Minimum optical phonon frequency, volume per atom and band gap of crystals of space group Pa-3 that contain oxygen

Let's start with the table. It has 8 crystals of space group Pa-3 that contain oxygen, and the minimum optical phonon frequency, volume per atom and band gap for each come from calculations with PBEsol in VASP 6.6.1.

```
crystal  min. optical phonon at Γ (cm⁻¹)  volume per atom (Å³)  band gap (eV)
AlHO2                              168.8                   6.8           5.43
SiO2                               321.5                   7.4           4.35
MgO2                               217.3                   9.4           3.87
ZnO2                               125.7                   9.7           2.15
CdO2                                80.0                  12.5           1.25
GeO2                               176.0                   8.7           1.14
HgO2                                37.4                  13.9           0.00
PbO2                               −40.1                  13.0           0.00
```

Now compare volume per atom with band gap: crystals with a larger volume per atom mostly have a smaller band gap. If you compare ZnO2 with GeO2, it goes against the trend. ZnO2 has the larger volume per atom (9.7 Å³ against 8.7 Å³), and still its band gap (2.15 eV) is larger than that of GeO2 (1.14 eV).

It helps to remember that PBEsol usually gives band gaps smaller than those measured. So how do we read the negative entries? They are imaginary frequencies written with a minus sign, and any imaginary frequency means the structure is unstable in this form.